Crystals of space group C2/m that contain arsenic, computed lattice parameter c, mean nearest-neighbour distance and density

For 6 crystals of space group C2/m that contain arsenic, the lattice parameter c, mean nearest-neighbour distance and density were calculated with vdW-DF-cx using SIESTA. The results are collected in the following table.

| crystal | c (Å) | mean nearest-neighbour distance (Å) | density (g/cm³) |
|---|---|---|---|
| LiAsBr4 | 6.69 | 2.68 | 4.16 |
| CuAsBr4 | 6.69 | 2.66 | 4.88 |
| AgAsBr4 | 7.06 | 2.71 | 4.97 |
| GaIn2Sb2As | 7.30 | 2.83 | 6.79 |
| As2Se3 | 9.35 | 2.58 | 5.47 |
| As2Te3 | 9.80 | 2.79 | 6.27 |

Taking the 3 crystals that contain bromine as a group gives a mean lattice parameter c of 6.81 Å, compared with 8.82 Å for the rest of the table. On the whole, the lattice parameter c is larger where the density is higher, though the tendency is not strict. The tendency does not hold for GaIn2Sb2As and As2Se3. Although the density of GaIn2Sb2As is higher (6.79 g/cm³, compared with 5.47 g/cm³), its lattice parameter c of 7.30 Å is smaller than the 9.35 Å of As2Se3.